Elemental crystals and their computed density of states near the Fermi level, mean nearest-neighbour distance and density

For 8 elemental crystals, we calculated density of states near the Fermi level, mean nearest-neighbour distance and density with PBE+D3(BJ) as implemented in Quantum ESPRESSO, and the results are collected below.

| crystal | structure | DOS within 0.2 eV of the Fermi level (states/eV per atom) | mean nearest-neighbour distance (Å) | density (g/cm³) |
|---|---|---|---|---|
| K | bcc | 0.73 | 4.475 | 0.941 |
| Al | hcp | 0.41 | 2.803 | 2.816 |
| P | Cmce | 0.04 | 2.228 | 2.921 |
| S | Pm-3m | 0.45 | 2.546 | 3.224 |
| As | Cmce | 0.08 | 2.491 | 5.710 |
| Se | Pbam | 0.47 | 2.616 | 5.960 |
| Bi | Pm-3m | 0.54 | 3.226 | 10.332 |
| Au | fcc | 0.28 | 2.898 | 18.995 |

The density of states near the Fermi level and the mean nearest-neighbour distance tend to go up together: where the density of states near the Fermi level is higher, the mean nearest-neighbour distance is mostly larger as well. The tendency does not hold for S and Au. The density of states near the Fermi level is 0.45 states/eV per atom for S and 0.28 states/eV per atom for Au, while the mean nearest-neighbour distance is 2.546 Å and 2.898 Å respectively, so the mean nearest-neighbour distance of S is smaller.